For 11 crystals of three elements, the maximum atomic spin moment, volume per atom and formation energy given below were calculated with PBE+U, using VASP 6.6.1.

\begin{tabular}{lrrr}
\hline
crystal & max. spin moment of an atom (μB) & volume per atom (Å³) & formation energy (eV/atom) \\
\hline
MgNi11O16 (C222) & 1.8 & 10.17 & -1.15 \\
CoCu2O3 (P2\_1/m) & 2.7 & 10.57 & -1.00 \\
CaV2O4 (Pnma) & 1.9 & 11.11 & -2.81 \\
Zr3MnO8 (Fmm2) & 3.2 & 11.16 & -3.31 \\
YCrO3 (Pnma) & 2.9 & 11.36 & -3.22 \\
Fe5AgO8 (Pmna) & 4.2 & 11.46 & -1.48 \\
Mn3AgO4 (R-3c) & 4.4 & 11.95 & -1.43 \\
Ca4Mn2O7 (Cmce) & 3.7 & 12.92 & -2.82 \\
Na5NiF8 (C2/m) & 2.3 & 14.62 & -2.68 \\
GdNiSi (P2\_1/c) & 6.9 & 18.07 & -0.75 \\
GdAgSi2 (C2/m) & 6.9 & 19.82 & -0.33 \\
\hline
\end{tabular}

GdAgSi2 has the largest volume per atom in the table, 19.82 Å³. The smallest value, 10.17 Å³, belongs to MgNi11O16. A larger volume per atom tends to accompany a larger maximum atomic spin moment, though not in every case. Contrary to this tendency, the maximum atomic spin moment of Na5NiF8 (2.3 μB) is smaller than that of Zr3MnO8 (3.2 μB), even though the volume per atom of Na5NiF8 (14.62 Å³) is larger than that of Zr3MnO8 (11.16 Å³). The mean volume per atom is 11.34 Å³ for the 8 crystals that contain oxygen and 17.50 Å³ for the rest.